### Electron affinity and band gap across films with (11-20) faces that contain oxygen

For 10 films with (11-20) faces that contain oxygen, I give the electron affinity and band gap below. These are calculated values, obtained with HSE06@PBE as implemented in GPAW 26.7.0. Structures had been relaxed with PBE prior to these runs.

| crystal | crystal structure | film | electron affinity (eV) | band gap (eV) |
|---|---|---|---|---|
| Y2Te2O(11-20) | P-6m2 | 4.0 Å | 2.986 | 1.68 |
| NaYO2(11-20) | R-3m | 5.1 Å | 1.736 | 3.33 |
| LiNbO3(11-20) | R3c | 10.4 Å | 2.801 | 5.04 |
| BaSrO2(11-20) | R-3m | 3.8 Å | 1.123 | 3.23 |
| MgSiO3(11-20) | R-3 | 9.6 Å | 2.778 | 5.28 |
| LiO(11-20) | P6_3/mmc | 7.9 Å | 1.898 | 4.02 |
| La2WO6(11-20) | R-3 | 6.4 Å | 2.002 | 4.95 |
| RbLaO2(11-20) | R-3m | 5.6 Å | 1.157 | 2.70 |
| Mg2ZnCdO4(11-20) | P3m1 | 6.7 Å | 3.958 | 3.01 |
| AlAgO2(11-20) | R-3m | 8.7 Å | 3.674 | 2.67 |

The electron affinity does not follow the band gap in any clear way here. The largest band gap in the table belongs to MgSiO3(11-20), at 5.28 eV, and the smallest to Y2Te2O(11-20), at 1.68 eV. I note that RbLaO2(11-20) and AlAgO2(11-20) are close in band gap, 2.70 eV versus 2.67 eV, yet far apart in electron affinity, 1.157 eV versus 3.674 eV.